Here are 10 crystals of space group P-3m1, with their volume per atom and Fermi velocity as calculated with AM05 using SIESTA 5.4.2.

| crystal | volume per atom (Å³) | mean Fermi velocity (×10⁵ m/s) |
|---|---|---|
| AgSn3 | 24.2 | 9.69 |
| TaMoN2 | 10.2 | 6.26 |
| In3Ag | 23.2 | 10.54 |
| Al3Ag | 16.0 | 10.73 |
| Cu2Pt | 12.7 | 8.35 |
| Pd2Pt | 14.5 | 3.11 |
| CrMoN2 | 8.9 | 4.60 |
| Ni2Pt | 12.2 | 2.84 |
| NbMoN2 | 10.2 | 6.15 |
| AgAu3 | 16.9 | 13.05 |

Looking at volume per atom alone, AgSn3 leads with 24.2 Å³, and CrMoN2 trails with 8.9 Å³. By and large, the higher the Fermi velocity, the larger the volume per atom.

The tendency has exceptions, among them TaMoN2 and Pd2Pt. Although the Fermi velocity of TaMoN2 is higher, at 6.26 ×10⁵ m/s against 3.11 ×10⁵ m/s, its volume per atom is smaller: 10.2 Å³ against 14.5 Å³. For volume per atom, the 4 crystals that contain silver average 20.1 Å³, against 11.4 Å³ for the others.